Bulk modulus and shear modulus for crystals of three elements

I computed bulk modulus and shear modulus for 13 crystals of three elements with PET-OMat-S, using UPET 0.3.1. The results are in the table. The mean atomic mass column comes straight from the formula.

| crystal | structure | mean atomic mass (u) | bulk modulus (GPa) | shear modulus (GPa) |
|---|---|---|---|---|
| ZrTiRe4 | P6_3mc | 147.3 | 251.6 | 59.43 |
| TaW2Mo | Ama2 | 161.1 | 245.5 | 103.20 |
| Ti3TaO8 | Cmmm | 37.7 | 213.4 | 102.11 |
| NiPtSi | half-Heusler | 94.0 | 182.8 | 40.91 |
| AlIn4N5 | C2/m | 55.6 | 166.7 | 94.91 |
| CoNiSn2 | Pnnm | 88.8 | 112.0 | 44.07 |
| InNiCu | P3m1 | 79.0 | 94.7 | 16.28 |
| CrCoSb4 | Fdd2 | 99.7 | 67.8 | 43.98 |
| Si5GeSn2 | R3m | 56.3 | 64.4 | 40.34 |
| Ge2Sn3C | P3m1 | 85.6 | 53.0 | 28.16 |
| LiCu4S4 | P-3m1 | 43.3 | 52.1 | 15.98 |
| La2AlSi | Amm2 | 83.2 | 52.1 | 32.43 |
| Li4AgCl5 | Immm | 31.3 | 32.8 | 15.67 |

- The shear modulus is highest for TaW2Mo, with 103.20 GPa, and lowest for Li4AgCl5, with 15.67 GPa.
- Where the bulk modulus is higher, the shear modulus is mostly higher as well.
- Compare ZrTiRe4 and Ti3TaO8. The bulk modulus of ZrTiRe4 is higher (251.6 GPa against 213.4 GPa), but its shear modulus, 59.43 GPa, is lower than that of Ti3TaO8, 102.11 GPa.
- NiPtSi and CoNiSn2 break the tendency too. NiPtSi has the higher bulk modulus (182.8 GPa against 112.0 GPa), yet its shear modulus is lower (40.91 GPa against 44.07 GPa).